Using VASP 6.6.1 with r2SCAN, we computed the mean nearest-neighbour distance, surface energy and band gap of 7 films with (100) faces that contain nitrogen, and the table reports the results.

```
crystal          crystal structure    film  mean nearest-neighbour distance (Å)  surface energy (J/m²)  band gap (eV)
GaB2N3(100)                   Imm2   5.4 Å                                 1.56                  1.658          2.741
GaAlN2(100)                 Pca2_1   8.2 Å                                 1.83                  2.129          2.518
AlGaInN3(100)                 P2_1   9.8 Å                                 1.91                  2.031          1.706
Ca2ZnN2(100)                I4/mmm   7.1 Å                                 1.99                  1.370          0.000
Au4IN(100)                   I-4m2   3.6 Å                                 2.12                  0.479          0.169
Zr2HfTi3N6(100)               C2/m  14.0 Å                                 2.12                  2.645          0.000
Sc5InN6(100)                  C2/m   6.8 Å                                 2.22                  1.379          1.209
```

Among these crystals, Sc5InN6(100) has the largest mean nearest-neighbour distance, 2.22 Å, and GaB2N3(100) the smallest, 1.56 Å. The mean nearest-neighbour distance and the band gap broadly move in opposite directions: a larger mean nearest-neighbour distance usually goes with a smaller band gap. An example that departs from the trend is Sc5InN6(100). Its mean nearest-neighbour distance of 2.22 Å lies above the 1.99 Å of Ca2ZnN2(100), yet its band gap is larger: 1.209 eV against 0.000 eV.